## Calculated outward shift of the neighbours and maximum atomic spin moment of point defects in crystals that contain oxygen

Listed here are 13 point defects in crystals that contain oxygen with their outward shift of the neighbours and maximum atomic spin moment, each obtained from an LDA calculation in VASP 6.6.1.

| crystal | crystal structure | defect | mean outward shift of neighbours (Å) | max. spin moment of an atom (μB) |
|---|---|---|---|---|
| SiO2 | I-42d | Si vacancy, cell of 23 atoms | −0.13 | 0.719 |
| MgZnSn2O6 | R3 | Zn-on-Sn antisite (site 2 of 2), cell of 40 atoms | −0.01 | 0.173 |
| GeSnO4 | Cmmm | Sn vacancy, cell of 23 atoms | 0.04 | 0.599 |
| Na3ClO | Pm-3m | Na vacancy, cell of 34 atoms | 0.05 | 0.240 |
| Sr3ZrTi2O9 | P-3m1 | Ti vacancy, cell of 29 atoms | 0.06 | 0.472 |
| AgTcO4 | I4_1/a | Ag vacancy, cell of 23 atoms | 0.06 | 0.191 |
| HfO2 | P4_2/nmc | Hf vacancy, +2.25% biaxial strain in the (001) plane, cell of 23 atoms | 0.13 | 0.470 |
| Mg2AlGa3O8 | Imm2 | Ga vacancy (4-fold site), cell of 27 atoms | 0.16 | 0.529 |
| LiAsO3 | R-3 | As vacancy, cell of 39 atoms | 0.18 | 0.536 |
| Mg3Zn5O8 | Amm2 | Zn vacancy (site 3 of 3), cell of 31 atoms | 0.19 | 0.283 |
| Na2MgC2O6 | R-3 | Mg vacancy, cell of 43 atoms | 0.22 | 0.120 |
| InFeO3 | P6_3/mmc | Fe vacancy, cell of 29 atoms | 0.26 | 2.479 |
| HfTi2VO8 | Cmmm | O vacancy (next to 1 Hf and 2 Ti), cell of 23 atoms | 0.30 | 1.384 |

No clear connection between maximum atomic spin moment and outward shift of the neighbours appears in these results. Ranked by outward shift of the neighbours, the O vacancy in HfTi2VO8 stands at the top with 0.30 Å and the Si vacancy in SiO2 at the bottom with −0.13 Å.